We ran PBE calculations in CP2K for 14 nitrogen-doped crystals. The table shows the resulting maximum atomic spin moment and gap between filled and empty levels. Structure relaxation was a separate step. It used another method, PBEsol.

```
crystal	crystal structure	defect	max. spin moment of an atom (μB)	gap between filled and empty levels (eV)
LiO	P-62m	N-doped, cell of 36 atoms	0.67	0.00
SrTiO3	cubic perovskite	N-doped, cell of 40 atoms	0.69	0.00
SrLi2Nb2O7	Cmcm	N-doped, cell of 24 atoms	0.71	0.00
Al4SnO8	C2/m	N-doped, cell of 39 atoms	0.72	0.68
MgO	rock salt	N-doped, cell of 32 atoms	0.76	0.00
Sr2MgB2S6	C2/m	N-doped, cell of 33 atoms	0.79	0.70
Ta2O5	Pbam	N-doped, cell of 28 atoms	0.80	1.36
ZrHfO4	Pc	N-doped, cell of 24 atoms	0.84	0.74
LuScSi2O7	C2	N-doped, cell of 33 atoms	0.84	1.02
HfSiSn2O8	Cmmm	N-doped, cell of 24 atoms	0.85	1.18
Ba2HfTiO6	P4mm	N-doped, cell of 30 atoms	0.85	0.47
ZrHfGe2O8	I-4	N-doped, cell of 24 atoms	0.89	1.10
Ba2SiO4	Pnma	N-doped, cell of 28 atoms	0.89	0.46
HfSnO4	Cmmm	N-doped, cell of 24 atoms	0.97	1.34
```

Crystals with a larger maximum atomic spin moment tend to have a larger gap between filled and empty levels as well. Take N-doped Ba2SiO4 and N-doped Ta2O5. The maximum atomic spin moment of N-doped Ba2SiO4 is larger (0.89 μB vs. 0.80 μB), but its gap between filled and empty levels is smaller (0.46 eV vs. 1.36 eV). This goes against the trend. The mean gap between filled and empty levels is 1.07 eV for the 3 crystals that contain tin. It is 0.53 eV for the remaining crystals.